### Computed electron affinity and ionisation energy of films that contain silicon

The table lists the electron affinity and ionisation energy of 10 films that contain silicon. I calculated all values with HSE06 in VASP. Before these calculations, I relaxed the crystal structures with PBEsol.

| crystal | crystal structure | film | electron affinity (eV) | ionisation energy (eV) |
|---|---|---|---|---|
| SiGeO4(110) | I4_1md | 6.5 Å | 4.897 | 9.73 |
| SiGe3F(010) | – | 13 Å, H-capped, F at the surface | 6.638 | 7.57 |
| Si2GeN4(010) | P2_1/m | 4.4 Å | 4.825 | 6.65 |
| Si3N4(0001) | P6_3/m | 4.4 Å | 4.154 | 6.63 |
| Cd2Si2AsP3(11-20) | – | 8 Å, As at the surface | 4.324 | 5.41 |
| SiGe5(100) | Imm2 | 4.0 Å, H-capped | 2.599 | 5.39 |
| SiGeSn(001) | C2/m | 5.3 Å, H-capped | 3.290 | 5.34 |
| Si3Ge2(110) | C2/m | 7.7 Å, H-capped | 3.092 | 5.28 |
| Mg5Si5Sb2As8(11-20) | – | 10 Å, Sb at the surface | 4.175 | 5.00 |
| SiGe5C6(10-10) | P31m | 9.5 Å | 4.011 | 4.88 |

Crystals with a higher ionisation energy mostly have a larger electron affinity as well. An exception to this is SiGe5(100). Its ionisation energy (5.39 eV) is higher than that of Mg5Si5Sb2As8(11-20) (5.00 eV), yet its electron affinity (2.599 eV) is smaller than the 4.175 eV of Mg5Si5Sb2As8(11-20).